# Densities of states near the Fermi level for crystals that contain oxygen

For 19 crystals that contain oxygen, the table gives the densities of states near the Fermi level, as calculated with PW91 in SIESTA. Before these calculations, the structures had been relaxed with PBEsol. The mean atomic mass is not a calculated result. It follows from the formula.

| crystal | structure | DOS within 0.2 eV of the Fermi level (states/eV per atom) | mean atomic mass (u) |
|---|---|---|---|
| Ga2CO | P3m1 | 0.12 | 41.9 |
| In2CuSnO6 | P-6m2 | 0.48 | 50.8 |
| Mg4CuO5 | I4/mmm | 0.30 | 24.1 |
| WMoO4 | Cmmm | 0.29 | 57.3 |
| CrO2 | rutile | 0.21 | 28.0 |
| BaFeO3 | cubic perovskite | 0.22 | 48.2 |
| SrCaRu2O6 | Imm2 | 0.45 | 42.6 |
| TiBO3 | R-3c | 0.61 | 21.3 |
| Sr2NbSnO6 | P4/m | 0.33 | 48.3 |
| FePbO3 | cubic perovskite | 0.27 | 62.2 |
| WO2 | P4_2/mnm | 0.25 | 71.9 |
| SrFeO3 | cubic perovskite | 0.21 | 38.3 |
| La2HgGeO6 | P4/mmm | 0.33 | 64.7 |
| SrRu2SnO6 | Imm2 | 0.59 | 50.4 |
| VO2 | P4_2/mnm | 0.46 | 27.6 |
| CdCu2SnO4 | P-3m1 | 0.57 | 52.8 |
| NbSnPb2O6 | P4/mmm | 0.36 | 72.2 |
| SrHfNbPbO6 | F-43m | 0.33 | 66.2 |
| LaCoO3 | cubic perovskite | 0.83 | 49.2 |

Density of states near the Fermi level: maximum 0.83 states/eV per atom (LaCoO3), minimum 0.12 states/eV per atom (Ga2CO). The mean atomic mass does not follow the density of states near the Fermi level in any clear way.